What follows is a table of 12 crystals of two elements together with their volumes per atom. The values are not measured but calculated, using BLYP+D3(BJ) as implemented in VASP. Unlike the other columns, the mean atomic mass requires no calculation of this kind, since it is fixed by the formula alone.

| crystal | structure | mean atomic mass (u) | volume per atom (Å³) |
|---|---|---|---|
| BN | P6_3/mmc | 12.4 | 8.65 |
| ZnS | P6_3mc | 48.7 | 19.56 |
| SrO | P6_3/mmc | 51.8 | 20.30 |
| MoS2 | R3m | 53.4 | 17.13 |
| MoS2 | P-3m1 | 53.4 | 16.98 |
| ZnSe | P4/nmm | 72.2 | 21.16 |
| CdS | zinc blende | 72.2 | 25.40 |
| GaAs | zinc blende | 72.3 | 23.02 |
| AlSn | WC type | 72.8 | 24.59 |
| TaSi2 | P6_422 | 79.0 | 14.24 |
| EuS | rock salt | 92.0 | 24.15 |
| ZnPt3 | Cu3Au type | 162.7 | 14.93 |

No clear connection between the mean atomic mass and the volume per atom can be made out in this table. Among these crystals the volume per atom is largest for CdS, at 25.40 Å³, and smallest for BN, at 8.65 Å³.